Calculated refractive index, formation energy and effective hole mass of crystals of space group R3m

Listed here are the refractive index, formation energy and effective hole mass of 12 crystals of space group R3m. Each value was computed with PBEsol in VASP.

```
crystal    long-wavelength refractive index  formation energy (eV/atom)  hole mass (mₑ)
CuTeCN                                2.337                        0.38            0.32
AlBP2                                 3.160                       −0.20            0.35
Al5As4P                               3.048                       −0.46            0.26
VCu3Se3S                              2.912                       −0.51            0.53
NbCu3Se3S                             2.753                       −0.53            0.57
YAlAsP                                3.069                       −0.65            0.39
KBrO3                                 1.748                       −0.76            1.35
KClO3                                 1.575                       −0.85            2.66
NaCNO                                 1.484                       −0.97            2.44
NaAgBrCl                              1.968                       −1.07            1.10
ScGaN2                                2.591                       −1.09            0.83
LuGaO3                                2.253                       −2.38            1.68
```

The effective hole mass is largest for KClO3 (2.66 mₑ) and smallest for Al5As4P (0.26 mₑ). Where the effective hole mass is larger, the refractive index is mostly lower. One exception is VCu3Se3S against CuTeCN. VCu3Se3S has the larger effective hole mass (0.53 mₑ against 0.32 mₑ), but its refractive index is higher: 2.912 against 2.337. Of these crystals, 4 contain oxygen. Their mean effective hole mass is 2.03 mₑ, against 0.54 mₑ for the others.